## The mean nearest-neighbour distance, Poisson's ratio and elastic constant C12 of crystals that contain sulfur from calculation

The table lists the mean nearest-neighbour distance, Poisson's ratio and elastic constant C12 of 10 crystals that contain sulfur, calculated with MACE-MPA-0 in MACE.

\begin{tabular}{lrrrr}
\hline
crystal & structure & mean nearest-neighbour distance (Å) & Poisson's ratio & C12 (GPa) \\
\hline
ThS & rock salt & 2.862 & 0.327 & 39.0 \\
Sn2Te3S & R-3m & 2.835 & 0.363 & 20.6 \\
GdS & rock salt & 2.810 & 0.254 & 22.2 \\
Lu2CdS4 & spinel & 2.614 & 0.350 & 54.9 \\
CdHg2S3 & P3m1 & 2.586 & 0.364 & 39.3 \\
TiSn3S8 & R-3m & 2.517 & 0.267 & 30.5 \\
ZnAg2SnS4 & I-42m & 2.440 & 0.355 & 45.8 \\
Cr4InCuS8 & F-43m & 2.399 & 0.305 & 60.8 \\
Zn8Se3S5 & P3m1 & 2.386 & 0.301 & 48.8 \\
CeTiSO2 & P4/mmm & 2.213 & 0.360 & 149.6 \\
\hline
\end{tabular}

At the top of the elastic constant C12 scale stands CeTiSO2 with 149.6 GPa, at the bottom Sn2Te3S with 20.6 GPa. Crystals with a higher elastic constant C12 tend to have a smaller mean nearest-neighbour distance. The trend does not hold for ThS relative to GdS. The elastic constant C12 is higher for ThS (39.0 GPa) than for GdS (22.2 GPa), while the mean nearest-neighbour distance is larger for ThS (2.862 Å) than for GdS (2.810 Å). Lu2CdS4 and TiSn3S8 also break the trend: the elastic constant C12 of Lu2CdS4 is higher, at 54.9 GPa compared with 30.5 GPa, yet its mean nearest-neighbour distance is larger, at 2.614 Å compared with 2.517 Å.

Some of the crystals considered exist only on paper, and calculations of this kind cannot show whether all of them can be made.